The table below lists the lattice parameter a and formation energy of 10 crystals of space group Im-3m that contain copper, calculated with PBE in VASP 6.6.1. The mean atomic mass is derived from the formula alone and does not come from the calculations.

\begin{tabular}{lrrr}
\hline
crystal & mean atomic mass (u) & a (Å) & formation energy (eV/atom) \\
\hline
NiCu7 & 63 & 5.75 & 0.039 \\
Al4Ni3Cu & 43 & 5.83 & -0.557 \\
Zn4Fe3Cu & 62 & 5.91 & 0.128 \\
Al4NiCu3 & 45 & 5.92 & -0.301 \\
Mn3Zn4Cu & 61 & 6.02 & 0.028 \\
Zn4CuRe3 & 110 & 6.07 & 0.462 \\
Zn4Cr3Cu & 60 & 6.09 & 0.176 \\
Al12Cu3Pt & 44 & 7.86 & -0.155 \\
Al12CuPt3 & 61 & 7.86 & -0.360 \\
Tm6Ni13Cu4 & 88 & 8.81 & -0.382 \\
\hline
\end{tabular}

The table does not suggest any clear connection between the formation energy and the lattice parameter a.